The entries in the table are the band gaps of 16 crystals that contain oxygen, computed with vdW-DF-C09 in SIESTA. Before these calculations, the structures were relaxed with a different method, r2SCAN. The column with the mean atomic mass is taken from the formula of each crystal rather than computed.

| crystal | structure | band gap (eV) | mean atomic mass (u) |
|---|---|---|---|
| VO2 | P4_2/mnm | 0.00 | 28 |
| HfSiSn2O8 | C2/m | 2.21 | 48 |
| TaAlO4 | I4_1md | 2.47 | 45 |
| MgZnO2 | Pmmn | 2.47 | 30 |
| HfSiO4 | I4_1/amd | 5.24 | 45 |
| LaLuO3 | P3m1 | 3.97 | 72 |
| BaMo2O6 | P-31m | 0.00 | 47 |
| LaTaSn2O6 | Fm-3m | 1.23 | 65 |
| TiO2 | Pbcn | 2.65 | 27 |
| Sr2TiSnO6 | P4/mmm | 1.90 | 44 |
| InMoO4 | Cmmm | 0.00 | 46 |
| BaWMoO6 | P312 | 0.00 | 57 |
| CuWO4 | P-1 | 0.00 | 52 |
| BaSrHf2O6 | P4/mmm | 3.57 | 68 |
| TiV3O8 | P2/m | 0.00 | 27 |
| PbZrO3 | Amm2 | 2.61 | 69 |

For these crystals, the band gap and the mean atomic mass appear to be unrelated. Although the band gap is almost equal for TiO2 (2.65 eV) and PbZrO3 (2.61 eV), the mean atomic mass differs markedly, 27 u against 69 u. The mean band gap is 3.67 eV for the 3 crystals that contain hafnium and 1.33 eV for all other crystals in the table.